**Results for point defects in crystals that contain chromium: maximum shift of a host atom and density of states near the Fermi level**

Entries: 11 point defects in crystals that contain chromium. Columns: maximum shift of a host atom and density of states near the Fermi level, as calculated with PBEsol in VASP.

| crystal | crystal structure | defect | max. shift of a host atom (Å) | DOS within 0.4 eV of the Fermi level (states/eV per atom) |
|---|---|---|---|---|
| MnCrB2 | Amm2 | Cr vacancy, cell of 23 atoms | 0.06 | 0.815 |
| TiCrC2 | R-3m | N interstitial, cell of 29 atoms | 0.48 | 0.509 |
| Cr2FeS4 | spinel | H interstitial, cell of 29 atoms | 0.28 | 0.504 |
| Cr3WO8 | Cmmm | O vacancy (site 1 of 3), cell of 23 atoms | 0.16 | 0.324 |
| TaCrO4 | Cmmm | O vacancy (next to 2 Cr and 1 Ta), cell of 23 atoms | 0.28 | 0.162 |
| ZrCr2 | cubic Laves | Zr-on-Cr antisite, cell of 24 atoms | 0.12 | 0.918 |
| Cr3Si | Pm-3n | Si vacancy, cell of 31 atoms | 0.06 | 0.675 |
| CrMoC2 | P-3m1 | Cr vacancy, cell of 35 atoms | 0.08 | 0.525 |
| Cr2NiO4 | spinel | O interstitial, cell of 29 atoms | 1.12 | 0.484 |
| CrWB8 | C2/m | B vacancy (site 3 of 4), cell of 29 atoms | 0.20 | 0.240 |
| Cr2CoNiSb2 | R3m | Co-on-Cr antisite (next to 1 Co and 3 Ni), cell of 24 atoms | 0.06 | 0.959 |

The density of states near the Fermi level is highest for the Co-on-Cr antisite in Cr2CoNiSb2 and lowest for the O vacancy in TaCrO4, at 0.959 states/eV per atom and 0.162 states/eV per atom. Crystals with a larger maximum shift of a host atom mostly have a lower density of states near the Fermi level. The N interstitial in TiCrC2 and the O vacancy in Cr3WO8 run against this: the N interstitial in TiCrC2 has the larger maximum shift of a host atom (0.48 Å against 0.16 Å), yet its density of states near the Fermi level is higher, 0.509 states/eV per atom against 0.324 states/eV per atom. The mean density of states near the Fermi level is 0.323 states/eV per atom among the 3 crystals that contain oxygen and 0.643 states/eV per atom among the rest.